### Table of volume per atom and bulk modulus for crystals of four elements

Using UPET with PET-OMat-S, I obtained volume per atom and bulk modulus for 12 crystals of four elements. These are listed in the table. These calculations do not show whether all of these crystals can be made, and some of them exist only on paper.

| crystal | volume per atom (Å³) | bulk modulus (GPa) |
|---|---|---|
| MgZnCd2Te4 (P222_1) | 34.071 | 36.22 |
| CoCu2SnTe4 (C2) | 28.220 | 42.41 |
| La2ZnAg2Sn (Pc) | 25.400 | 54.49 |
| Ga2In2As3P (Pmm2) | 25.855 | 55.23 |
| GaInBP3 (P3m1) | 19.365 | 80.19 |
| CaScTlN2 (R3m) | 16.313 | 80.31 |
| Mn2Fe2CoNi (P4mm) | 11.672 | 100.83 |
| B8Bi3SbAs4 (I-4m2) | 17.005 | 100.91 |
| Mn2Cu2SbAs (P4mm) | 15.008 | 106.19 |
| CuAgPdSn (Pm) | 16.705 | 106.96 |
| Ti4NiPt3Si8 (Pm) | 15.351 | 133.90 |
| AlCo2Ni2Si7 (Fmm2) | 13.199 | 142.03 |

The largest value of bulk modulus in this set, 142.03 GPa, is that of AlCo2Ni2Si7. The smallest, 36.22 GPa, is that of MgZnCd2Te4. Crystals with a larger volume per atom mostly have a lower bulk modulus.

An exception is CuAgPdSn: its volume per atom (16.705 Å³) is larger than that of Mn2Fe2CoNi (11.672 Å³), yet its bulk modulus (106.96 GPa) is higher than that of Mn2Fe2CoNi (100.83 GPa). Likewise, B8Bi3SbAs4 does not follow the tendency when compared with CaScTlN2. With 17.005 Å³ it has the larger volume per atom (against 16.313 Å³ for CaScTlN2), while its bulk modulus is higher than that of CaScTlN2, at 100.91 GPa versus 80.31 GPa. Averaged over the 3 crystals that contain nickel, the bulk modulus is 125.59 GPa, against 73.66 GPa for the remaining ones.